The table below lists the net spin moments per atom of 7 crystals of 5 elements, calculated with LDA in Quantum ESPRESSO. No calculation is needed for the mean atomic mass, which is fixed by the formula of each crystal.

| crystal | structure | mean atomic mass (u) | net moment per atom (μB) |
|---|---|---|---|
| BaCaAlRuO6 | F-43m | 40 | 0.15 |
| MnZn6Be6FeCo2 | I-42m | 42 | 0.23 |
| Sr4ZrTiMn2O12 | I4/mmm | 40 | 0.30 |
| Ba2GaFeO4F2 | I4/mmm | 50 | 0.43 |
| BaYFeCuO5 | P4mm | 47 | 0.47 |
| Cr3Ag3Te3SeS2 | Cm | 84 | 0.75 |
| Cr3Ag3Te3Se2S | Cm | 88 | 0.75 |

Averaged over the 4 crystals that contain oxygen, the net spin moment per atom comes to 0.34 μB, while the other crystals give a mean of 0.58 μB. A higher mean atomic mass mostly goes together with a larger net spin moment per atom in this table. A counterexample is given by MnZn6Be6FeCo2 and Sr4ZrTiMn2O12. Although MnZn6Be6FeCo2 has the higher mean atomic mass (42 u against 40 u), a smaller net spin moment per atom is obtained for it (0.23 μB against 0.30 μB). These results say nothing about whether all the crystals can be produced. Some of them are purely hypothetical.